**Table of c-axis product of resistivity and mean free path, mean nearest-neighbour distance and c-axis Drude plasma energy for crystals that contain germanium**

The table lists the c-axis product of resistivity and mean free path, mean nearest-neighbour distance and c-axis Drude plasma energy of 16 crystals that contain germanium, calculated with PBEsol in VASP. Unlike the other columns, the mean atomic mass is taken from the formula, not from the calculations. Some of these crystals exist only on paper, and calculations of this kind do not reveal which of them can be made.

| crystal | structure | mean atomic mass (u) | c-axis product of resistivity and mean free path (×10⁻¹⁶ Ω m²) | mean nearest-neighbour distance (Å) | c-axis Drude plasma energy (eV) |
|---|---|---|---|---|---|
| LaAl2Ge2 | P-3m1 | 67.6 | 58.59 | 2.66 | 2.08 |
| NbGeSb | P4/nmm | 95.8 | 51.10 | 2.73 | 2.18 |
| Sc2GeSe | R-3m | 60.4 | 40.82 | 2.70 | 2.60 |
| NiPtGe | P4/nmm | 108.8 | 35.87 | 2.39 | 3.12 |
| HfTiGe | P4/nmm | 99.7 | 26.56 | 2.63 | 2.60 |
| LaMg2Ge2 | P-3m1 | 66.6 | 15.87 | 2.80 | 4.27 |
| LaAu2Ge2 | I4/mmm | 135.6 | 14.38 | 2.70 | 5.32 |
| LaGe2 | I4_1/amd | 94.7 | 14.32 | 2.76 | 5.08 |
| LaFeGe3 | I4mm | 82.5 | 13.54 | 2.45 | 3.91 |
| TaV2MoGe2 | P4mm | 87.3 | 13.48 | 2.55 | 3.19 |
| Ni3PtSiGe | P3m1 | 78.6 | 13.34 | 2.39 | 4.12 |
| LaGe2 | I4/mmm | 94.7 | 10.78 | 2.56 | 5.46 |
| Nb2Ge | CdI2 type | 86.1 | 10.68 | 2.61 | 5.47 |
| Ni2Ir2SiGe | P4mm | 100.4 | 9.91 | 2.35 | 3.75 |
| Ir2SiGe | P4/mmm | 121.3 | 7.00 | 2.58 | 7.15 |
| NiPtGe | I-4m2 | 108.8 | 6.22 | 2.45 | 8.31 |

Crystals with a larger c-axis product of resistivity and mean free path tend to have a lower c-axis Drude plasma energy, though not without exception. LaAu2Ge2 and Ni2Ir2SiGe go against this tendency: LaAu2Ge2 has the larger c-axis product of resistivity and mean free path of the two (14.38 ×10⁻¹⁶ Ω m² against 9.91 ×10⁻¹⁶ Ω m²), yet its c-axis Drude plasma energy, 5.32 eV, is higher than that of Ni2Ir2SiGe, 3.75 eV. Likewise, LaMg2Ge2 has the larger c-axis product of resistivity and mean free path when compared with TaV2MoGe2 (15.87 ×10⁻¹⁶ Ω m² against 13.48 ×10⁻¹⁶ Ω m²), but the c-axis Drude plasma energy of LaMg2Ge2, 4.27 eV, is higher than that of TaV2MoGe2, 3.19 eV. With 8.31 eV, NiPtGe (I-4m2) has the highest c-axis Drude plasma energy of all, while the c-axis Drude plasma energy of LaAl2Ge2, 2.08 eV, is the lowest in the table.